Here are 8 crystals of three elements with their minimum optical phonon frequency, minimum direct gap, static permittivity and electronic permittivity. None of these numbers were measured. They come from PBE+D3(BJ) calculations run in VASP.

| crystal | min. optical phonon at Γ (cm⁻¹) | minimum direct gap (eV) | static relative permittivity | electronic relative permittivity |
|---|---|---|---|---|
| ZrHf2S6 (P-3m1) | 23 | 1.460 | 32.89 | 9.429 |
| WTeSe (P6_3mc) | 28 | 1.381 | 15.80 | 15.118 |
| AlIO (Pmmn) | 50 | 2.176 | 11.87 | 4.634 |
| LuIO (P4/nmm) | 53 | 3.483 | 14.56 | 4.995 |
| Al2AsP (P-4m2) | 115 | 1.435 | 10.72 | 8.690 |
| ZrNCl (R-3m) | 123 | 2.140 | 12.34 | 5.605 |
| MgSiN2 (R3m) | 201 | 1.588 | 9.21 | 4.748 |
| PtSO (R3m) | 355 | 1.331 | 12.99 | 9.631 |

Sort the crystals by minimum direct gap, and the electronic permittivity mostly falls as you go. Not every crystal fits. ZrHf2S6 has a larger minimum direct gap than Al2AsP, 1.460 eV against 1.435 eV. Yet its electronic permittivity is higher, 9.429 against 8.690. At the top for minimum direct gap stands LuIO, with 3.483 eV. At the bottom stands PtSO, with 1.331 eV.